Table of density and mean nearest-neighbour distance for crystals that contain oxygen

With PBEsol in the unnamed plane-wave code, the density and mean nearest-neighbour distance were calculated for 15 crystals that contain oxygen, and the table collects the results.

| crystal | density (g/cm³) | mean nearest-neighbour distance (Å) |
|---|---|---|
| ZnSiO3 (Pbcm) | 3.36 | 1.69 |
| ZrHf2TiO8 (Pm) | 7.78 | 2.02 |
| Ti6NO2 (P-31m) | 5.19 | 2.06 |
| AlIn2Cu3O6 (C2/m) | 6.11 | 1.90 |
| Ba2Ti3PbO9 (P4/mmm) | 6.89 | 2.13 |
| Ca2As2O7 (C2/m) | 3.60 | 1.80 |
| VSbO4 (P4/nbm) | 5.60 | 1.85 |
| ZrHfNb2O8 (C222) | 5.99 | 2.04 |
| HfWO5 (Pmc2_1) | 6.14 | 1.84 |
| Pd3TeO6 (R3) | 7.39 | 2.04 |
| Cd2SnO4 (Pbam) | 7.65 | 2.13 |
| PaBa2SmO6 (Fm-3m) | 7.27 | 2.36 |
| TiSn3O8 (C222) | 5.58 | 2.00 |
| HfTiPb2O6 (I4/m) | 9.50 | 2.11 |
| TaNbP2O10 (Pm) | 4.83 | 1.66 |

Where the mean nearest-neighbour distance is larger, the density is mostly higher too. An exception is Ti6NO2: its mean nearest-neighbour distance is larger than that of HfWO5 (2.06 Å against 1.84 Å), yet its density is lower (5.19 g/cm³ against 6.14 g/cm³). Ba2Ti3PbO9 and ZrHf2TiO8 form another exception. Although the mean nearest-neighbour distance of Ba2Ti3PbO9 is larger (2.13 Å against 2.02 Å), its density is lower (6.89 g/cm³ against 7.78 g/cm³). In the table, the highest density belongs to HfTiPb2O6 (9.50 g/cm³) and the lowest density to ZnSiO3 (3.36 g/cm³). Averaged over the 4 crystals that contain hafnium, the density is 7.35 g/cm³, against 5.77 g/cm³ for the rest.